Computed mean nearest-neighbour distance and surface energy of films that contain carbon

The table below lists the mean nearest-neighbour distance and surface energy of 12 films that contain carbon, all calculated with MACE-MPA-0 in MACE.

| crystal | crystal structure | film | mean nearest-neighbour distance (Å) | surface energy (J/m²) |
|---|---|---|---|---|
| CO2(100) | P4_12_12 | 8.2 Å | 1.315 | -0.61 |
| SiPbC2(11-20) | P3m1 | 5.1 Å | 1.930 | 0.73 |
| SiC(010) | Cm | 8.4 Å | 1.719 | 1.14 |
| HfTi2CN2(010) | Immm | 8.9 Å | 2.131 | 1.57 |
| Sc3RuC4(100) | Immm | 4.9 Å | 1.845 | 1.79 |
| VMnC(100) | I-4m2 | 3.9 Å | 1.977 | 1.95 |
| LuNi2B2C(100) | I4/mmm | 7.0 Å | 1.837 | 2.03 |
| ZrC(001) | rock salt | 11.7 Å | 2.315 | 2.08 |
| TaW2CN2(010) | Amm2 | 13.2 Å | 2.140 | 2.24 |
| TaC(110) | rock salt | 6.3 Å | 2.122 | 2.73 |
| ZrTaC2(11-20) | R-3m | 8.0 Å | 2.184 | 3.01 |
| TiTaC2(10-10) | R-3m | 4.5 Å | 2.029 | 3.69 |

The mean nearest-neighbour distance ranges from 1.315 Å for CO2(100) up to 2.315 Å for ZrC(001). On the whole, the mean nearest-neighbour distance follows the surface energy: where the surface energy is higher, the mean nearest-neighbour distance tends to be larger too. The tendency does not hold for TiTaC2(10-10) and ZrC(001). Although the surface energy of TiTaC2(10-10) is higher (3.69 J/m² against 2.08 J/m²), its mean nearest-neighbour distance is smaller than that of ZrC(001) (2.029 Å against 2.315 Å).